# Table of densities for crystals of two elements

The densities of 11 crystals of two elements are tabulated below. I obtained them from calculations with PBEsol+SOC, carried out in the unnamed code. The column with the mean atomic mass comes from the formula alone.

<table>
<tr><th>crystal</th><th>mean atomic mass (u)</th><th>density (g/cm³)</th></tr>
<tr><td>AlN (wurtzite)</td><td>20.49</td><td>3.253</td></tr>
<tr><td>MnAl3 (Fm-3m)</td><td>33.97</td><td>4.146</td></tr>
<tr><td>GaN (wurtzite)</td><td>41.87</td><td>6.114</td></tr>
<tr><td>ZnS (wurtzite)</td><td>48.72</td><td>4.208</td></tr>
<tr><td>GaP (zinc blende)</td><td>50.35</td><td>4.157</td></tr>
<tr><td>MoS2 (R3m)</td><td>53.36</td><td>4.946</td></tr>
<tr><td>CaSe (rock salt)</td><td>59.52</td><td>3.911</td></tr>
<tr><td>AlRu (CsCl type)</td><td>64.03</td><td>8.064</td></tr>
<tr><td>TiRh (P4/mmm)</td><td>75.39</td><td>8.668</td></tr>
<tr><td>InAs (zinc blende)</td><td>94.87</td><td>5.586</td></tr>
<tr><td>TaN (WC type)</td><td>97.48</td><td>15.021</td></tr>
</table>

Crystals with a higher density tend to have a higher mean atomic mass as well, though not in every case. I find that GaN and CaSe break the tendency. GaN has the higher density (6.114 g/cm³ to 3.911 g/cm³), while its mean atomic mass, 41.87 u, is lower than that of CaSe, 59.52 u. The lower density of CaSe comes from the space its atoms occupy. Its volume per atom is 25.3 Å³, compared with 11.4 Å³ for GaN, and that outweighs the heavier atoms.